For 13 crystals of the Cu3Au type, the lattice parameter a, Young's modulus and elastic constant C44 were calculated with SevenNet-0, using SevenNet, and the results are collected in the table.

```
crystal   a (Å)  Young's modulus (GPa)  C44 (GPa)
MnCo3    3.4779                 153.74      82.86
FeNi3    3.5347                 148.20      76.12
MnNi3    3.5588                 160.25      71.80
TiCu3    3.6970                  56.27      20.03
Fe3Pt    3.7399                  83.11      73.38
MnZn3    3.8084                  51.94      23.94
VZn3     3.8335                 104.47      56.22
Al3Ni    3.8412                  57.74      19.28
FePt3    3.8817                 157.41      79.20
FePd3    3.8990                 130.14      75.32
NiAg3    4.0168                  62.40      30.33
ThPt3    4.2412                 105.38      37.20
YPb3     4.8916                  21.65      11.07
```

No crystal here exceeds MnNi3 in Young's modulus, which reaches 160.25 GPa, and none falls below YPb3, which comes to 21.65 GPa. As a rule, where the elastic constant C44 is higher, the Young's modulus is higher too. The elastic constant C44 of FeNi3 is higher than that of MnNi3, 76.12 GPa compared with 71.80 GPa, and still its Young's modulus is lower: 148.20 GPa for FeNi3, 160.25 GPa for MnNi3.